Quantum ESPRESSO 7.5 was used to calculate the minimum optical phonon frequency, formation energy, minimum direct gap and mean nearest-neighbour distance of 16 crystals that contain selenium with PBEsol, and the results were entered in the table.

| crystal | min. optical phonon at Γ (cm⁻¹) | formation energy (eV/atom) | minimum direct gap (eV) | mean nearest-neighbour distance (Å) |
|---|---|---|---|---|
| Mg2Cd2Te3Se (Fmm2) | 41.60 | -0.6580 | 1.327 | 2.678 |
| Ca4PdSe6 (R-3c) | 22.85 | -1.4575 | 0.216 | 2.696 |
| Mg2SeS (R3m) | 65.31 | -1.3063 | 2.599 | 2.478 |
| Zn5Te4Se (I-4) | 62.74 | -0.4383 | 1.195 | 2.538 |
| Zn3TeSeS (P3m1) | 41.46 | -0.5732 | 0.346 | 2.408 |
| BeCd3SeS3 (R3m) | 50.23 | -0.6700 | 1.456 | 2.294 |
| NaGaSe2 (I4/mcm) | 75.59 | -0.8280 | 1.664 | 2.619 |
| YVSe4 (I4_1/amd) | -33.96 | -0.9758 | 0.384 | 2.354 |
| AlCdAsSe (R3m) | 48.28 | -0.4896 | 0.993 | 2.481 |
| LiGeBSe4 (I-4) | 68.78 | -0.4285 | 2.134 | 2.174 |
| Al2CuAsSe2 (I-4m2) | 59.99 | -0.5298 | 0.655 | 2.411 |
| MgCdTeSe (Pmm2) | 44.12 | -0.7218 | 1.132 | 2.655 |
| Sr4Te3Se (Pm-3m) | 48.48 | -1.7940 | 1.621 | 3.258 |
| NbAu3Te3Se (R3m) | 36.15 | -0.2119 | 1.218 | 2.595 |
| SiSe2 (P6_222) | -28.63 | -0.1603 | 0.924 | 2.303 |
| CsKSe (half-Heusler) | 84.62 | -1.0614 | 2.342 | 3.461 |

- No crystal in the table exceeded CsKSe in minimum optical phonon frequency, which came to 84.62 cm⁻¹, and none fell below YVSe4, at -33.96 cm⁻¹.
- The table showed a tendency for crystals of higher minimum optical phonon frequency to have a larger minimum direct gap.
- Not every crystal followed this tendency. Al2CuAsSe2, with a minimum optical phonon frequency of 59.99 cm⁻¹, had a higher minimum optical phonon frequency than Mg2Cd2Te3Se (41.60 cm⁻¹), yet its minimum direct gap of 0.655 eV was smaller than the 1.327 eV of Mg2Cd2Te3Se.
- Mg2Cd2Te3Se and Zn3TeSeS had nearly the same minimum optical phonon frequency, 41.60 cm⁻¹ and 41.46 cm⁻¹, but clearly different values of minimum direct gap, 1.327 eV and 0.346 eV.

A negative entry among the tabulated phonon frequencies marked an imaginary mode and meant that the structure was not stable in this form.